### Calculated values: maximum atomic spin moment and density of crystals of three elements

Calculations with PBEsol, performed in GPAW 26.7.0, provide the maximum atomic spin moment and density of the 9 crystals of three elements shown below.

\begin{tabular}{lrr}
\hline
crystal & max. spin moment of an atom (μB) & density (g/cm³) \\
\hline
Na4CuO3 (Cc) & 0.451 & 2.947 \\
CaTi2S4 (Imma) & 0.777 & 3.031 \\
GeNi2O4 (spinel) & 1.573 & 6.078 \\
Ti2CoCu (P4/mmm) & 0.573 & 6.825 \\
FeMo6Se8 (R-3) & 2.993 & 7.354 \\
Mn2NiSi (F-43m) & 2.499 & 7.431 \\
Fe4Ge7Sn (Amm2) & 1.231 & 8.202 \\
MnNi6Pt (Fm-3m) & 3.299 & 11.028 \\
MnAlPt2 (Heusler) & 3.594 & 13.605 \\
\hline
\end{tabular}

A larger maximum atomic spin moment tends to go with a higher density, although the relation is not strict. The tendency does not hold for FeMo6Se8 and Fe4Ge7Sn: FeMo6Se8 has the larger maximum atomic spin moment of the two, 2.993 μB against 1.231 μB, but its density, 7.354 g/cm³, is lower than that of Fe4Ge7Sn, 8.202 g/cm³. At 13.605 g/cm³, MnAlPt2 has the highest density in the table, and Na4CuO3, at 2.947 g/cm³, has the lowest.